Volume per atom, density and formation energy of crystals with the spinel structure

The table lists volume per atom, density and formation energy for 13 crystals with the spinel structure, calculated with PET-MAD-S 1.6 in UPET 0.3.1. The mean atomic mass is not a calculated result but follows from the formula.

```
crystal   volume per atom (Å³)  density (g/cm³)  formation energy (eV/atom)  mean atomic mass (u)
Y2CdSe4                  28.88              5.0                       -1.79                    87
In2HgS4                  23.32              5.7                       -0.67                    80
CaY2Se4                  30.75              4.1                       -2.19                    76
ZrHf2N4                  13.21              9.1                       -1.92                    72
Al2CdSe4                 22.85              5.0                       -0.93                    69
Sc2ZnSe4                 23.75              4.7                       -1.65                    67
MgSc2Se4                 24.93              4.1                       -1.84                    61
In2CuS4                  20.82              4.8                       -0.61                    60
MgIn2S4                  22.47              4.0                       -1.07                    55
Al2CdS4                  19.51              3.6                       -1.17                    42
MgSc2S4                  21.65              2.7                       -2.10                    35
Ge2SiN4                   9.30              5.8                       -0.37                    33
MgAl2S4                  18.92              2.6                       -1.41                    30
```

- Where the mean atomic mass is higher, the volume per atom is mostly larger as well.
- The trend does not hold for ZrHf2N4 and MgIn2S4. With 72 u against 55 u, the mean atomic mass of ZrHf2N4 is higher, while its volume per atom, 13.21 Å³ against 22.47 Å³, is smaller.
- The volume per atom ranges from 9.30 Å³ for Ge2SiN4 to 30.75 Å³ for CaY2Se4.